## Mean nearest-neighbour distance, elastic constant C33, Debye temperature and bulk modulus for a set of crystals that contain silver

Using VASP 6.6.1 at the PBE level, we obtained the mean nearest-neighbour distance, elastic constant C33, Debye temperature and bulk modulus of 18 crystals that contain silver, as listed below.

```
crystal	structure	mean nearest-neighbour distance (Å)	C33 (GPa)	elastic Debye temperature (K)	bulk modulus (GPa)
Ag2ClF	P4/mmm	2.5630	89.0	127	47.2
CuAgBr2	P3m1	2.5325	58.8	130	33.0
AlAgTe2	P-3m1	2.8964	82.9	150	53.4
NaAgTe	P4/nmm	3.0317	44.6	164	29.2
Ag2Cl	CdI2 type	2.7937	127.6	165	53.0
AgAu	R-3m	2.9234	171.7	172	114.4
MgAgSb	P4/nmm	2.9293	79.4	184	50.1
BaAg2Se2	I4/mmm	2.9246	77.9	186	47.7
CdAg	WC type	2.9806	128.4	189	70.8
Li2Ag	R3m	2.7903	53.3	205	30.9
TaAgS3	R3c	2.3637	86.9	208	68.2
ZnAg2SiSe4	I-4	2.4299	61.2	209	51.4
AgPt	P4/mmm	2.7941	190.0	217	156.8
AlCoAgPt	P4mm	2.5763	132.5	232	131.4
LiAgF2	P3m1	1.9528	148.6	242	45.8
SrAgN	P4_2/mmc	2.2765	90.3	297	68.1
NaAgO	P4/mmm	2.1869	272.4	311	51.6
Li3AgO3	P4_2/mnm	1.9503	111.4	445	73.8
```

Of all entries, AgPt has the highest bulk modulus (156.8 GPa) and NaAgTe the lowest (29.2 GPa). There is a clear tendency for the elastic constant C33 to be higher in crystals whose bulk modulus is higher. Exceptions do occur. AlAgTe2 has a higher bulk modulus than LiAgF2 (53.4 GPa against 45.8 GPa), yet its elastic constant C33 is lower (82.9 GPa against 148.6 GPa). The bulk modulus hardly distinguishes ZnAg2SiSe4 (51.4 GPa) from NaAgO (51.6 GPa), but the elastic constant C33 does, at 61.2 GPa and 272.4 GPa.